Calculated transverse speed of sound, Poisson's ratio and volume per atom for crystals of space group Amm2

Below are the transverse speed of sound, Poisson's ratio and volume per atom of 8 crystals of space group Amm2. None of these values is measured: each was calculated with PET-OMat-S, using UPET 0.3.1.

\begin{tabular}{lrrr}
\hline
crystal & transverse speed of sound (km/s) & Poisson's ratio & volume per atom (Å³) \\
\hline
Ta3Nb4W2Mo & 1.9 & 0.393 & 17.5 \\
MgCo3O4 & 2.5 & 0.388 & 12.9 \\
PdPtSi & 2.0 & 0.379 & 14.6 \\
TaNbMoP3 & 3.9 & 0.241 & 15.5 \\
TaWSi2Ge2 & 3.5 & 0.194 & 15.0 \\
Pd5RuGe3 & 1.9 & 0.391 & 15.4 \\
Pd5PtSi3 & 2.3 & 0.363 & 14.5 \\
La2Ni4SiGe3 & 2.5 & 0.316 & 17.2 \\
\hline
\end{tabular}

The Poisson's ratio ranges from 0.194 for TaWSi2Ge2 to 0.393 for Ta3Nb4W2Mo. On the whole, the Poisson's ratio is lower where the transverse speed of sound is higher. MgCo3O4 and Pd5PtSi3 go against this tendency. The transverse speed of sound is higher for MgCo3O4 (2.5 km/s) than for Pd5PtSi3 (2.3 km/s), whereas the Poisson's ratio of MgCo3O4, 0.388, is higher than that of Pd5PtSi3, 0.363. The mean Poisson's ratio is 0.276 among the 3 crystals that contain tantalum and 0.367 among the remainder.